**Crystals of the CdI2 type, computed band gaps**

The table lists the band gaps of 8 crystals of the CdI2 type, calculated with HSEsol in the unnamed code. All structures had been relaxed with rVV10 prior to the calculations. The mean atomic mass is not a calculated result. It follows from the formula.

| crystal | band gap (eV) | mean atomic mass (u) |
|---|---|---|
| MnCl2 | 4.50 | 42 |
| FeBr2 | 0.00 | 72 |
| GeCl2 | 3.18 | 48 |
| SnS2 | 1.81 | 61 |
| FeCl2 | 0.00 | 42 |
| VCl2 | 3.83 | 41 |
| CoCl2 | 4.02 | 43 |
| CrS2 | 0.00 | 39 |

The mean atomic mass and the band gap show no consistent connection here. The mean band gap is 3.11 eV among the 5 crystals that contain chlorine and 0.60 eV among the others.